Calculated values of the density, band gap, density of states near the Fermi level and volume per atom follow for 11 crystals that contain lutetium. The method is PBEsol, and the program is VASP.

<table>
<tr><th>crystal</th><th>density (g/cm³)</th><th>band gap (eV)</th><th>DOS within 0.2 eV of the Fermi level (states/eV per atom)</th><th>volume per atom (Å³)</th></tr>
<tr><td>LuTiGe (P4/nmm)</td><td>8.462</td><td>0.000</td><td>0.854</td><td>19.3</td></tr>
<tr><td>KLuIrO4 (I4mm)</td><td>8.807</td><td>0.000</td><td>0.626</td><td>12.7</td></tr>
<tr><td>Lu2CoRhC2 (Pmmm)</td><td>10.312</td><td>0.000</td><td>0.529</td><td>14.4</td></tr>
<tr><td>LuZnInNi (F-43m)</td><td>10.193</td><td>0.000</td><td>0.466</td><td>16.9</td></tr>
<tr><td>LuMgGa3In3 (P-4m2)</td><td>7.553</td><td>0.000</td><td>0.440</td><td>20.7</td></tr>
<tr><td>Lu6ZnGeC2 (P4/mmm)</td><td>9.994</td><td>0.000</td><td>0.404</td><td>20.1</td></tr>
<tr><td>LuYGa2In4 (Pmm2)</td><td>8.214</td><td>0.000</td><td>0.399</td><td>21.8</td></tr>
<tr><td>LuNbO2 (R-3m)</td><td>10.843</td><td>0.000</td><td>0.398</td><td>11.5</td></tr>
<tr><td>LuMgZn3In3 (P-4m2)</td><td>7.853</td><td>0.000</td><td>0.382</td><td>19.6</td></tr>
<tr><td>Lu6ZnSnC2 (P4/mmm)</td><td>10.148</td><td>0.000</td><td>0.375</td><td>20.6</td></tr>
<tr><td>LuIr2Si2 (I4/mmm)</td><td>12.888</td><td>0.000</td><td>0.326</td><td>15.9</td></tr>
</table>

Crystals with a higher density mostly have a smaller volume per atom. LuZnInNi and KLuIrO4 run against this tendency. LuZnInNi has the higher density, 10.193 g/cm³ against 8.807 g/cm³, but its volume per atom, 16.9 Å³, is larger than the 12.7 Å³ of KLuIrO4.

Density equals mean atomic mass over volume per atom. For LuZnInNi the volume per atom is larger than for KLuIrO4, but the mean atomic mass is also larger, 103.5 u against 67.2 u, and by a greater factor. Hence LuZnInNi is the denser crystal. With density values of 10.312 g/cm³ and 10.148 g/cm³, Lu2CoRhC2 and Lu6ZnSnC2 are nearly alike in this respect, yet their volume per atom is 14.4 Å³ and 20.6 Å³, respectively.